### Formation energy, Fermi velocity, density of states near the Fermi level and volume per atom for a set of crystals of space group R3m

Listed below are the formation energy, Fermi velocity, density of states near the Fermi level and volume per atom of 8 crystals of space group R3m. None of the values is taken from experiment: each was calculated with PBEsol, with Quantum ESPRESSO used for the runs.

| crystal | formation energy (eV/atom) | mean Fermi velocity (×10⁵ m/s) | DOS within 0.2 eV of the Fermi level (states/eV per atom) | volume per atom (Å³) |
|---|---|---|---|---|
| GaCuO2 | -1.09 | 1.80 | 0.4 | 11.83 |
| HfTiSiC | -0.76 | 4.85 | 0.4 | 14.03 |
| Nb2AlC | -0.58 | 4.89 | 0.4 | 14.33 |
| V2AlC | -0.58 | 3.25 | 0.5 | 11.69 |
| InAgAu | -0.02 | 9.81 | 0.3 | 18.67 |
| NiAgPI | 0.06 | 3.37 | 0.5 | 19.94 |
| ZnIrAs2 | 0.14 | 5.65 | 0.4 | 21.20 |
| VGe2Sb | 0.17 | 2.50 | 0.8 | 19.15 |

A tendency can be seen in the table: where the volume per atom is larger, the formation energy is usually higher too. If HfTiSiC is compared with V2AlC, the tendency is seen to be reversed. The volume per atom of HfTiSiC (14.03 Å³) is larger than that of V2AlC (11.69 Å³), whereas its formation energy (-0.76 eV/atom) is lower than that of V2AlC (-0.58 eV/atom). The crystals GaCuO2 and V2AlC have nearly the same volume per atom (11.83 Å³ and 11.69 Å³), yet their values of formation energy differ clearly: -1.09 eV/atom against -0.58 eV/atom. If the crystals that contain carbon are taken separately, 3 in number, their mean formation energy is found to be -0.64 eV/atom, compared with -0.15 eV/atom for the remainder.